For 7 crystals that contain zirconium, we calculated the formation energy, mean nearest-neighbour distance and maximum atomic spin moment with rev-vdW-DF2, using VASP. The results are collected in the table.

```
crystal           formation energy (eV/atom)  mean nearest-neighbour distance (Å)  max. spin moment of an atom (μB)
Zr2HfVTe8 (P3m1)                       -0.72                                 2.85                               1.5
ZrVPtSe6 (P3m1)                        -0.78                                 2.58                               1.4
Zr2HfVS8 (P3m1)                        -1.49                                 2.51                               1.1
ZrVSnS6 (P3m1)                         -1.01                                 2.51                               1.1
ZrNbVS6 (P3m1)                         -1.25                                 2.47                               1.1
ZrTiVS6 (P3m1)                         -1.35                                 2.45                               1.1
ZrTiCl6 (P-31m)                        -1.88                                 2.45                               0.5
```

On the whole, the maximum atomic spin moment rises with the formation energy: where the formation energy is higher, the maximum atomic spin moment is mostly larger too. Of all crystals in the table, Zr2HfVTe8 has the highest formation energy (-0.72 eV/atom), and ZrTiCl6 has the lowest formation energy (-1.88 eV/atom). The calculations say nothing about whether each of these crystals can be made. Some of them have so far existed only on paper.